Using Quantum ESPRESSO and PBEsol, I worked out the elastic constant C13, elastic constant C12 and minimum direct gap of 10 crystals of space group P4/mmm. The results are gathered in the table.

| crystal | C13 (GPa) | C12 (GPa) | minimum direct gap (eV) |
|---|---|---|---|
| RbKH2 | -2.7 | -3.25 | 3.24 |
| CsRbH2 | -1.2 | -2.02 | 2.76 |
| K2PtCl4 | 8.1 | 6.36 | 1.87 |
| Li5GaTeN2 | 21.7 | 14.34 | 0.52 |
| Rb4HCl3 | 5.1 | 16.13 | 3.45 |
| BaSrCl4 | 22.1 | 31.33 | 5.08 |
| Ca2SO | 32.0 | 49.10 | 2.19 |
| YAlN2 | 101.7 | 76.67 | 0.48 |
| Sc3InN4 | 117.2 | 83.21 | 0.24 |
| Ba2TaAlO6 | 110.4 | 109.04 | 1.32 |

The minimum direct gaps range from 0.24 eV for Sc3InN4 up to 5.08 eV for BaSrCl4. Crystals with a higher elastic constant C13 mostly turn out to have a smaller minimum direct gap. The rule does not hold for BaSrCl4 compared with CsRbH2. Its elastic constant C13 is higher (22.1 GPa versus -1.2 GPa), but its minimum direct gap is larger (5.08 eV versus 2.76 eV). I find Li5GaTeN2 and BaSrCl4 close in elastic constant C13 (21.7 GPa and 22.1 GPa) but well apart in minimum direct gap (0.52 eV and 5.08 eV). The 3 crystals that contain nitrogen have a mean minimum direct gap of 0.41 eV, the others one of 2.84 eV.